Using LDA in GPAW, I worked out the minimum direct gaps for 14 crystals of two elements, and these calculated values make up the table below. All structures had first been relaxed with rev-vdW-DF2, and these relaxed structures were then used for the calculations. Unlike the other columns, the mean atomic mass comes straight from the formula rather than from the calculations.

```
crystal            mean atomic mass (u)  minimum direct gap (eV)
MgCl2 (CdI2 type)                 31.74                     5.10
ZnCl2 (R-3m)                      45.43                     3.96
SnF2 (P2_12_12_1)                 52.24                     3.69
SrO (P4/nmm)                      51.81                     3.12
SnI2 (Pnma)                      124.17                     1.82
Ge3Cl8 (P2_1/c)                   45.59                     1.48
MoSe2 (R3m)                       84.63                     1.48
GeSe2 (I-42d)                     76.86                     1.31
InBr (Cmcm)                       97.36                     1.15
WTe2 (P6_3/mmc)                  146.35                     0.99
PtI2 (P2_1/c)                    149.63                     0.88
GeS (Cmcm)                        52.34                     0.83
Sb2Se3 (Pnma)                     96.09                     0.75
PbSe (rock salt)                 143.09                     0.30
```

- The minimum direct gap is largest for MgCl2, at 5.10 eV, and smallest for PbSe, at 0.30 eV.
- The data suggest that the mean atomic mass tends to decrease as the minimum direct gap increases, even if not every crystal follows this.
- One exception concerns SnI2 and GeS. The minimum direct gap is larger for SnI2 (1.82 eV) than for GeS (0.83 eV), while the mean atomic mass of SnI2, at 124.17 u, is higher than that of GeS, at 52.34 u.